Crystals that contain copper: volume per atom, density of states near the Fermi level and Fermi velocity

The table below lists the volume per atom, density of states near the Fermi level and Fermi velocity of 13 crystals that contain copper, all calculated with LDA in Quantum ESPRESSO. It is common for LDA to give slightly smaller volumes than measured, and therefore slightly higher densities.

```
crystal	structure	volume per atom (Å³)	DOS within 0.2 eV of the Fermi level (states/eV per atom)	mean Fermi velocity (×10⁵ m/s)
Cu2IN	I-4m2	18.597	0.668	3.562
Hf2Cu	I4/mmm	17.447	0.490	4.447
ZrCu	CsCl type	16.262	1.310	3.136
AlCuAg	half-Heusler	15.951	0.377	11.591
InCuAg2	P4/mmm	15.793	0.279	11.712
ZrInCu2	Heusler	15.393	0.318	7.067
CuMo3	Cu3Au type	13.960	0.571	6.304
Cu3Sn	Fm-3m	13.411	0.201	12.929
NbCu2Ir	P4/mmm	13.349	0.924	3.499
TiCu	WC type	13.123	0.974	3.131
NiCu2Sn	Heusler	12.877	0.400	7.884
TiNiCu	I4mm	12.023	0.470	3.587
LiCu2Ge	Heusler	11.704	0.221	11.108
```

Among the crystals in the table, Cu3Sn has the highest Fermi velocity, at 12.929 ×10⁵ m/s, and TiCu the lowest, at 3.131 ×10⁵ m/s. In general, the density of states near the Fermi level is lower where the Fermi velocity is higher, with some exceptions. Not every pair follows this rule. With 6.304 ×10⁵ m/s against 3.587 ×10⁵ m/s, CuMo3 has a higher Fermi velocity than TiNiCu, but its density of states near the Fermi level is higher: 0.571 states/eV per atom compared with 0.470 states/eV per atom.